## Shear modulus, elastic constant C11 and volume per atom of crystals that contain platinum

This table holds 8 crystals that contain platinum. Each row gives the shear modulus, elastic constant C11 and volume per atom, calculated with MACE-MPA-0 in MACE.

| crystal | structure | shear modulus (GPa) | C11 (GPa) | volume per atom (Å³) |
|---|---|---|---|---|
| LaInPt | P-62m | 34.4 | 127.0 | 24.32 |
| In4AuPt | R-3m | 22.6 | 97.0 | 23.69 |
| ScPtSn2 | P4/mmm | 20.6 | 101.1 | 20.50 |
| ScPt3 | Cu3Au type | 83.5 | 271.4 | 16.25 |
| AlInPt6 | P4/mmm | 65.0 | 256.5 | 15.90 |
| NbPt3 | P6_3/mmc | 99.6 | 427.5 | 15.87 |
| Al4NiCu2Pt | P4/mmm | 32.7 | 160.7 | 13.17 |
| FeCoNi9Pt | P4mm | 100.1 | 301.1 | 11.47 |

NbPt3 has the highest elastic constant C11 in the table, at 427.5 GPa. In4AuPt has the lowest, at 97.0 GPa. The table shows a trend. The elastic constant C11 is usually higher in crystals whose shear modulus is higher. Al4NiCu2Pt has a shear modulus of 32.7 GPa and an elastic constant C11 of 160.7 GPa. LaInPt has a higher shear modulus, 34.4 GPa. Its elastic constant C11, 127.0 GPa, is nonetheless lower. This pair goes against the trend.